Crystals that contain molybdenum compared by mean nearest-neighbour distance and basal-plane Drude plasma energy

Using the unnamed code with PBEsol, we calculated the mean nearest-neighbour distance and basal-plane Drude plasma energy of 14 crystals that contain molybdenum. Here are the numbers.

```
crystal   structure  mean nearest-neighbour distance (Å)  basal-plane Drude plasma energy (eV)
PtWMo2       P4/mmm                                2.767                                  7.56
AlMo3        P4/mmm                                2.706                                  4.29
TiMo2        I4/mmm                                2.678                                  7.11
WMoSi           R3m                                2.656                                  5.93
WMoGe         I-4m2                                2.547                                  4.57
WMoSiGe        P3m1                                2.507                                  3.25
TiMoSi       I4_1md                                2.432                                  3.00
RuMoN        P4/nmm                                2.255                                  6.62
TaMoCN       P4/mmm                                2.167                                  9.20
HfWMoC2         R3m                                2.143                                  4.74
VMoC2         P-3m1                                2.124                                  5.06
Ti2MoCN2     I4/mmm                                2.109                                  7.59
TiMoC           R3m                                2.089                                  3.35
VMoC2           R3m                                1.955                                  4.61
```

The basal-plane Drude plasma energy does not follow the mean nearest-neighbour distance in any obvious way here. VMoC2 (P-3m1) and Ti2MoCN2 have nearly the same mean nearest-neighbour distance (2.124 Å and 2.109 Å), but clearly different basal-plane Drude plasma energies: 5.06 eV for VMoC2 (P-3m1) and 7.59 eV for Ti2MoCN2.

Among the 3 crystals that contain nitrogen, the mean basal-plane Drude plasma energy comes to 7.80 eV. The other crystals reach a mean of 4.86 eV. Looking at the basal-plane Drude plasma energy, TaMoCN comes out on top with 9.20 eV, and TiMoSi comes last with 3.00 eV.